In this experiment the surface energy and electron affinity of 10 films that contain tantalum were computed with r2SCAN, and VASP was used for all runs. The table collects the results.

<table>
<tr><th>crystal</th><th>crystal structure</th><th>film</th><th>surface energy (J/m²)</th><th>electron affinity (eV)</th></tr>
<tr><td>TaRhO4(110)</td><td>I4_1md</td><td>9.5 Å</td><td>1.55</td><td>5.96</td></tr>
<tr><td>TaAgS3(110)</td><td>Cmcm</td><td>13.0 Å</td><td>0.86</td><td>5.26</td></tr>
<tr><td>TaCrO4(110)</td><td>I4_1md</td><td>7.0 Å</td><td>1.48</td><td>5.23</td></tr>
<tr><td>TaVO5(010)</td><td>P2_1/m</td><td>3.7 Å</td><td>0.61</td><td>4.96</td></tr>
<tr><td>TaAlO4(110)</td><td>I4_1md</td><td>9.2 Å</td><td>1.32</td><td>4.75</td></tr>
<tr><td>Ta2ZnO6(100)</td><td>P4_2/mnm</td><td>7.1 Å</td><td>1.14</td><td>4.16</td></tr>
<tr><td>TaNbAsP(010)</td><td>Pc</td><td>14.3 Å</td><td>2.04</td><td>4.11</td></tr>
<tr><td>TaNbO5(010)</td><td>P2_1/m</td><td>5.7 Å</td><td>0.78</td><td>3.71</td></tr>
<tr><td>LiTaO3(11-20)</td><td>R3c</td><td>10.4 Å</td><td>1.43</td><td>3.12</td></tr>
<tr><td>ScTaO4(100)</td><td>I-4m2</td><td>3.9 Å</td><td>0.80</td><td>2.97</td></tr>
</table>

Of all crystals in the table, TaNbAsP(010) has the highest surface energy, at 2.04 J/m², and TaVO5(010) the lowest, at 0.61 J/m². Between the surface energy and the electron affinity, no consistent trend can be seen here.